# Films with (110) faces that contain oxygen and their computed mean nearest-neighbour distance, band gap and ionisation energy

We calculated mean nearest-neighbour distance, band gap and ionisation energy for 8 films with (110) faces that contain oxygen. The method was PBE, and the program was VASP 6.6.1.

```
crystal        crystal structure                     film  mean nearest-neighbour distance (Å)  band gap (eV)  ionisation energy (eV)
Y2Si2O7(110)                C2/m                   10.8 Å                                1.749            4.2                     6.3
Sc2Si2O7(110)               C2/m                   10.3 Å                                1.721            4.1                     7.2
TaBiO4(110)             I4_1/amd                   10.6 Å                                1.937            3.0                     7.4
MgO(110)             zinc blende                   21.2 Å                                1.973            2.9                     5.5
SnO2(110)                  I-42d                   10.3 Å                                1.990            1.7                     7.8
TiO2(110)                      –   10 Å, O at the surface                                1.901            1.3                     7.4
Mg7Zn2O9(110)                  –  14 Å, Zn at the surface                                2.089            1.2                     5.7
GdO(110)             zinc blende                    7.6 Å                                2.216            0.2                     2.9
```

- On the whole, the band gap drops as the mean nearest-neighbour distance rises.
- One exception involves MgO(110) and TiO2(110). Of the two, MgO(110) has the larger mean nearest-neighbour distance, 1.973 Å to 1.901 Å. Its band gap, at 2.9 eV, is larger than the 1.3 eV of TiO2(110).
- The band gap ranges from 0.2 eV for GdO(110) to 4.2 eV for Y2Si2O7(110).